We calculated work function, surface energy and mean nearest-neighbour distance for 7 films that contain aluminium. The runs used PBEsol in VASP. Results are in the table.

| crystal | crystal structure | film | work function (eV) | surface energy (J/m²) | mean nearest-neighbour distance (Å) |
|---|---|---|---|---|---|
| AlAuSn2(11-20) | P-3m1 | 6.8 Å | 4.4 | 0.7 | 2.71 |
| TiAl(100) | P4/nmm | 7.0 Å | 3.6 | 1.8 | 2.70 |
| Al7Co(010) | C2/m | 5.7 Å | 4.2 | 1.2 | 2.57 |
| AlCu(11-20) | R-3m | 8.2 Å | 4.5 | 1.4 | 2.54 |
| Al3NiPt(11-20) | P3m1 | 4.1 Å | 4.8 | 1.7 | 2.47 |
| AlP(11-20) | NiAs type | 8.9 Å | 5.3 | 1.1 | 2.43 |
| Al6CoNiRu(11-20) | P3m1 | 6.0 Å | 4.5 | 1.6 | 2.41 |

In most cases, a larger work function goes with a smaller mean nearest-neighbour distance. Compare Al3NiPt(11-20) and Al6CoNiRu(11-20). Work function: 4.8 eV and 4.5 eV. Mean nearest-neighbour distance: 2.47 Å and 2.41 Å. So Al3NiPt(11-20) has the larger work function but the larger mean nearest-neighbour distance. AlAuSn2(11-20) has the largest mean nearest-neighbour distance in the table, at 2.71 Å. Al6CoNiRu(11-20) has the smallest, at 2.41 Å.